**Maximum atomic spin moment and maximum gap near the Fermi level computed for a set of point defects in crystals that contain aluminium**

For 7 point defects in crystals that contain aluminium, the maximum atomic spin moment and maximum gap near the Fermi level were calculated with HSE06+D3(BJ)-ATM using the unnamed code, and the results are given below. Before these calculations, the structures had been relaxed with PBEsol.

| crystal | crystal structure | defect | max. spin moment of an atom (μB) | max. gap near the Fermi level (eV) |
|---|---|---|---|---|
| AlGa3O6 | Cm | Ga vacancy (site 1 of 3), cell of 29 atoms | 0.677 | 2.996 |
| AlGaO3 | Cm | Ti-doped, cell of 30 atoms | 0.630 | 3.092 |
| Ba2TaAlO6 | Fm-3m | Ta vacancy, cell of 39 atoms | 0.536 | 4.452 |
| AlN | wurtzite | Al vacancy, +1% biaxial strain in the (0001) plane, cell of 35 atoms | 0.491 | 3.057 |
| ScAl2GaN4 | Pm | H interstitial, +3% biaxial strain in the (010) plane, cell of 33 atoms | 0.224 | 2.788 |
| AlGaCu2O4 | C2/m | Cd-doped, +2.4% biaxial strain in the (10-10) plane, cell of 32 atoms | 0.188 | 1.691 |
| LaYAl2O6 | R32 | Cd-doped, cell of 40 atoms | 0.124 | 5.764 |

The maximum gap near the Fermi level showed no clear dependence on maximum atomic spin moment across the table. The 4 crystals that contain gallium had a mean maximum gap near the Fermi level of 2.642 eV, the others one of 4.424 eV. Cd-doped LaYAl2O6 had the largest maximum gap near the Fermi level in the table (5.764 eV), and Cd-doped AlGaCu2O4 had the smallest maximum gap near the Fermi level (1.691 eV).